## Results for point defects in crystals that contain hydrogen: maximum gap near the Fermi level and distance to the site's neighbours

Calculations with PBE in SIESTA give the maximum gap near the Fermi level and distance to the site's neighbours of 7 point defects in crystals that contain hydrogen, collected in the table.

```
crystal  crystal structure                      defect  max. gap near the Fermi level (eV)  mean distance to neighbours (Å)
CaH2O2                   –              12.5% F, sheet                               4.114                             2.33
RbLi2H3              P-3m1                    12.5% Mg                               2.515                             2.08
RbNaH2              P4/mmm   K-doped, cell of 32 atoms                               2.104                             2.72
CdHClO              P6_3mc   N-doped, cell of 32 atoms                               1.875                             1.05
LiH              rock salt  Pb-doped, cell of 54 atoms                               1.853                             2.33
Li2PtH4             I4/mmm  In-doped, cell of 28 atoms                               1.727                             1.79
NaHF2                 R-3m  Pt-doped, cell of 32 atoms                               1.241                             2.51
```

With 4.114 eV, CaH2O2 with 12.5% F shows the largest maximum gap near the Fermi level. Pt-doped NaHF2 shows the smallest, with 1.241 eV. Across these crystals, the maximum gap near the Fermi level does not follow the distance to the site's neighbours in any evident way.